## Surface energy, ionisation energy and minimum direct gap for films with (10-10) faces that contain arsenic

This table holds calculated surface energy, ionisation energy and minimum direct gap for 8 films with (10-10) faces that contain arsenic. The method is PBEsol, and the program is Quantum ESPRESSO.

| crystal | crystal structure | film | surface energy (J/m²) | ionisation energy (eV) | minimum direct gap (eV) |
|---|---|---|---|---|---|
| Li6SbAs(10-10) | R-3m | 6.5 Å | 0.714 | 3.35 | 0.6 |
| KSnAs(10-10) | P6_3mc | 3.6 Å | 0.445 | 4.32 | 0.9 |
| Al2Ga3SbAs3N3(10-10) | P31m | 5.1 Å | 0.405 | 4.75 | 0.7 |
| InAs(10-10) | wurtzite | 7.4 Å | 0.456 | 4.92 | 0.8 |
| Ga5InAs6(10-10) | P31m | 12.1 Å | 0.570 | 5.08 | 1.1 |
| Al6SbAs3P2(10-10) | P31m | 18.1 Å | 0.787 | 5.29 | 1.5 |
| GaAs(10-10) | wurtzite | 3.5 Å | 0.506 | 5.30 | 1.9 |
| Ga3As2P(10-10) | P6_3mc | 3.4 Å | 0.532 | 5.31 | 1.8 |

- No clear link between ionisation energy and surface energy appears here.
- Surface energy ranges from 0.405 J/m² for Al2Ga3SbAs3N3(10-10) to 0.787 J/m² for Al6SbAs3P2(10-10).
- For the 3 crystals that contain antimony, the mean surface energy comes to 0.635 J/m². The remaining crystals give 0.502 J/m².
- With almost equal ionisation energies, 5.29 eV and 5.30 eV, Al6SbAs3P2(10-10) and GaAs(10-10) still differ clearly in surface energy: 0.787 J/m² against 0.506 J/m².